Here we collect 9 crystals of space group Cm and their minimum optical phonon frequency and formation energy. Every value was calculated with PBEsol, using the unnamed code.

```
crystal      min. optical phonon at Γ (cm⁻¹)  formation energy (eV/atom)
ZnCdHg4Te6                              22.4                       -0.22
AlIn4Sb2P3                              31.4                       -0.16
In3Sn                                   34.8                        0.08
AlIn5Sb4As2                             35.1                       -0.11
NbIn2SbO8                               52.7                       -1.84
Ga3BP3N                                 78.7                       -0.21
NbGa2SbO8                               97.5                       -1.96
MgZn3O4                                 97.8                       -1.77
NbAl2SbO8                              114.6                       -2.46
```

On the whole, the formation energy and the minimum optical phonon frequency move in opposite directions: a higher formation energy tends to come with a lower minimum optical phonon frequency. AlIn5Sb4As2 and ZnCdHg4Te6 go the other way. Although the formation energy of AlIn5Sb4As2 (-0.11 eV/atom) is higher than that of ZnCdHg4Te6 (-0.22 eV/atom), the minimum optical phonon frequency of AlIn5Sb4As2 (35.1 cm⁻¹) is higher than that of ZnCdHg4Te6 (22.4 cm⁻¹). In the series NbAl2SbO8 114.6 cm⁻¹, NbGa2SbO8 97.5 cm⁻¹, NbIn2SbO8 52.7 cm⁻¹, only one element changes, moving down a group, and the minimum optical phonon frequency goes down every time.

Whether all of these crystals can be made is not something these calculations show, and a few of them exist only on paper.